Below are 6 crystals of space group C2/m that contain iodine with their band gaps. The values come from calculations with LDA, run in GPAW 26.7.0. The structures were relaxed with PBE+D3(BJ) before these calculations. The mean atomic mass needs no calculation. The formula alone fixes it.

```
crystal      band gap (eV)  mean atomic mass (u)
BiI3                   2.1                 147.4
BiI                    0.4                 167.9
ScAuI4                 0.3                 124.9
Sc2Bi2As3I3            0.0                 111.3
GaCuI4                 0.0                 106.8
GaCuI2Br2              0.0                  91.1
```

Of these crystals, 3 contain bismuth. Their mean band gap is 0.8 eV, against 0.1 eV for the others. Where the band gap is larger, the mean atomic mass is mostly higher as well. One exception is BiI3 against BiI. BiI3 has the larger band gap (2.1 eV against 0.4 eV), but its mean atomic mass is lower: 147.4 u against 167.9 u.

Measured band gaps are usually larger than those calculated with LDA.